### Formation energy and lattice parameter a of crystals of space group I4/mmm that contain nitrogen

This section reports calculated values of the formation energy and lattice parameter a for 11 crystals of space group I4/mmm that contain nitrogen. All calculations were carried out in the unnamed code at the HSE06 level.

| crystal | formation energy (eV/atom) | a (Å) |
|---|---|---|
| Al3GaP2N2 | -0.054 | 4.6289 |
| Nb2MoCN2 | -0.644 | 3.0840 |
| ZrNb2CN2 | -1.078 | 3.1746 |
| HfNb3N4 | -1.216 | 4.4121 |
| Hf4CN2 | -1.340 | 4.5285 |
| Zr3C2N | -1.341 | 3.2868 |
| Zr4CN2 | -1.389 | 4.5792 |
| Ti4CN2 | -1.429 | 4.2080 |
| Hf4CN3 | -1.649 | 4.5484 |
| Zr4CN3 | -1.689 | 4.5922 |
| HfTi3N4 | -1.782 | 4.3057 |

Within this set, the formation energy shows no evident dependence on the lattice parameter a.